### Table of Poisson's ratio and density for crystals of space group R3m that contain carbon

The Poisson's ratio and density in the following table are calculated values. They were obtained with MACE-MPA-0 in MACE for 10 crystals of space group R3m that contain carbon.

| crystal | Poisson's ratio | density (g/cm³) |
|---|---|---|
| VGaC2 | 0.336 | 5.0 |
| TaWSiC | 0.350 | 12.6 |
| Ti7NbC4 | 0.327 | 4.9 |
| HfTaVC2 | 0.311 | 11.5 |
| Ti7VC4 | 0.304 | 4.6 |
| NbWSiC | 0.343 | 9.8 |
| TaGaC2 | 0.331 | 8.5 |
| NbGaC2 | 0.344 | 5.7 |
| ZrVC2 | 0.369 | 5.0 |
| LaScCO | 0.266 | 5.8 |

In this table, the Poisson's ratio and the density show no clear relation. Compare Ti7NbC4 and TaGaC2. Their Poisson's ratio is almost equal, at 0.327 and 0.331, while the density is 4.9 g/cm³ for Ti7NbC4 and 8.5 g/cm³ for TaGaC2. The series VGaC2 0.336, NbGaC2 0.344, TaGaC2 0.331 replaces one element by the next one down its group, yet the Poisson's ratio goes up at some steps and down at others.